The table below lists the outward shift of the neighbours and maximum shift of a host atom of 9 chromium vacancies, all calculated with r2SCAN in VASP.

\begin{tabular}{lrrrr}
\hline
crystal & crystal structure & defect & mean outward shift of neighbours (Å) & max. shift of a host atom (Å) \\
\hline
Cr4AlCuSe8 & F-43m & Cr vacancy, cell of 27 atoms & 0.031 & 0.2 \\
CrSiTe3 & – & Cr vacancy, sheet, cell of 29 atoms & 0.181 & 0.2 \\
ZnCr2O4 & I4\_1/amd & Cr vacancy, cell of 27 atoms & 0.168 & 0.2 \\
NaCrO2 & R-3m & Cr vacancy, cell of 27 atoms & 0.216 & 0.2 \\
CaCrF4 & I4/mcm & Cr vacancy, cell of 23 atoms & 0.326 & 0.9 \\
Cr & bcc & Cr vacancy, cell of 31 atoms & -0.022 & 0.0 \\
Cr4Se3S3 & R3 & Cr vacancy (site 1 of 4), cell of 29 atoms & 0.026 & 0.1 \\
CrSi2 & P6\_222 & Cr vacancy, cell of 26 atoms & -0.030 & 0.1 \\
NaCrS2 & R-3m & Cr vacancy, cell of 27 atoms & 0.153 & 0.2 \\
\hline
\end{tabular}

- Going up in outward shift of the neighbours, the maximum shift of a host atom mostly goes up as well: a larger outward shift of the neighbours tends to come with a larger maximum shift of a host atom.
- The Cr vacancy in Cr and the Cr vacancy in CrSi2 go against it. The outward shift of the neighbours of the Cr vacancy in Cr is larger than that of the Cr vacancy in CrSi2 (-0.022 Å and -0.030 Å), but the maximum shift of a host atom of the Cr vacancy in Cr is smaller: 0.0 Å compared with 0.1 Å.
- At the top end for outward shift of the neighbours is the Cr vacancy in CaCrF4 with 0.326 Å. At the bottom is the Cr vacancy in CrSi2 with -0.030 Å.